Results for crystals of space group I4/mcm: density of states near the Fermi level and lattice parameter a

The density of states near the Fermi level and lattice parameter a given here for 6 crystals of space group I4/mcm were obtained by calculation, with LDA as the method and ABINIT 10.8.3 as the code.

| crystal | DOS within 0.2 eV of the Fermi level (states/eV per atom) | a (Å) |
|---|---|---|
| Zr2Fe | 0.991 | 6.1217 |
| Sc2Fe | 0.981 | 6.0778 |
| Al2Cu | 0.330 | 5.9265 |
| Cr2B | 0.848 | 5.0462 |
| Mn2B | 0.765 | 4.9721 |
| Ni2B | 0.579 | 4.8720 |

Among all entries, Zr2Fe shows the largest lattice parameter a and Ni2B the smallest lattice parameter a, with values of 6.1217 Å and 4.8720 Å respectively. Across the table, crystals with a higher density of states near the Fermi level mostly have a larger lattice parameter a as well, although the link is not strict. The tendency does not hold for Mn2B and Al2Cu. Here the crystal with the higher density of states near the Fermi level is Mn2B (0.765 states/eV per atom against 0.330 states/eV per atom), but the lattice parameter a of Mn2B (4.9721 Å) is smaller than that of Al2Cu (5.9265 Å). For the 3 entries that contain boron, the lattice parameter a averages 4.9634 Å, compared with 6.0420 Å for all other entries.